This table holds calculated distance to the site's neighbours and change in volume per atom for 8 point defects in crystals that contain arsenic. The method was GFN1-xTB, and the program was tblite.

| crystal | crystal structure | defect | mean distance to neighbours (Å) | change in volume (%) |
|---|---|---|---|---|
| InAs | zinc blende | 12.5% B | 2.143 | -9.4 |
| In4AsP3 | Pm | N-doped, cell of 32 atoms | 2.299 | -2.7 |
| Ga6BiAs5 | Cm | Ge-doped, cell of 36 atoms | 2.499 | 0.7 |
| Ga5InAs3P3 | Cm | 16.7% S | 2.528 | 0.6 |
| AlIn4As2P3 | R3m | 25% Zn | 2.528 | -1.5 |
| Al4AsP3 | R3m | Sn-doped, cell of 32 atoms | 2.543 | 2.1 |
| In4As3P | Pmm2 | 8.33% S, +3.6% biaxial strain in the (001) plane | 2.635 | 0.2 |
| Ga2AsP | R3m | 14.3% Te | 2.738 | 3.8 |

In most cases, where the distance to the site's neighbours is larger, the change in volume per atom is larger. In4As3P with 8.33% S goes against this. Its distance to the site's neighbours is larger than that of Ge-doped Ga6BiAs5 (2.635 Å against 2.499 Å). Yet its change in volume per atom is smaller (0.2 % against 0.7 %). Top of the range in change in volume per atom: Ga2AsP with 14.3% Te, 3.8 %. Bottom: InAs with 12.5% B, -9.4 %.